Calculations with PBEsol in GPAW were carried out for 10 crystals of space group P4/mmm that contain oxygen. The table gives the resulting band gaps. All calculations were performed on structures that had been relaxed beforehand with PBE. The column for mean atomic mass is computed from the formula of each crystal and is independent of the method used.

```
crystal    band gap (eV)  mean atomic mass (u)
Hf3TiO8            1.389                    59
SrFeNO2            0.000                    38
MoTeO6             0.000                    40
MoSeO6             0.000                    34
ZrGe2SnO6          1.476                    45
MoSO6              0.000                    28
Ca2ZrPbO6          1.859                    47
TaInSn2O6          1.471                    63
BaHf2PbO6          3.281                    80
CaFe2PbO6          0.000                    45
```

Averaged over the 3 crystals that contain molybdenum, the band gap is 0.000 eV. For the others, the average is 1.354 eV. As a rule, the crystals whose band gap is larger are also those whose mean atomic mass is higher. The tendency is not without exceptions. The tendency does not hold for ZrGe2SnO6 and Hf3TiO8: with 1.476 eV the band gap of ZrGe2SnO6 is larger than the 1.389 eV of Hf3TiO8, while the mean atomic mass of ZrGe2SnO6, 45 u, is lower than that of Hf3TiO8, 59 u. It should be borne in mind that these calculations do not show whether every crystal listed can be made. Some are known only as hypothetical structures.